This page gathers band gaps for 10 crystals of two elements. None of these numbers are measured. They come from evGW0@r2SCAN calculations run in VASP 6.6.1. Before running these calculations, we relaxed all structures with r2SCAN+rVV10. The mean atomic mass column is not computed by the method. It is fixed by the formula of each crystal.

```
crystal  structure  mean atomic mass (u)  band gap (eV)
GeC       P6_3/mmc                    42            0.9
WTe2      P6_3/mmc                   146            1.2
WSe2      P6_3/mmc                   114            1.4
PbO         P4/nmm                   112            2.1
Se2C          Pnma                    57            4.2
Se2C        Pna2_1                    57            4.4
Se2C          Pa-3                    57            4.7
CO2         rutile                    15           10.9
CO2           Cmce                    15           10.9
CO2           R-3c                    15           10.9
```

Crystals that contain oxygen (4 of them) have a mean band gap of 8.7 eV, whereas the other crystals average 2.8 eV. Crystals with a larger band gap tend to have a lower mean atomic mass, though not in every case. Compare PbO with GeC: PbO has a larger band gap (2.1 eV versus 0.9 eV), and still its mean atomic mass of 112 u is higher than the 42 u of GeC.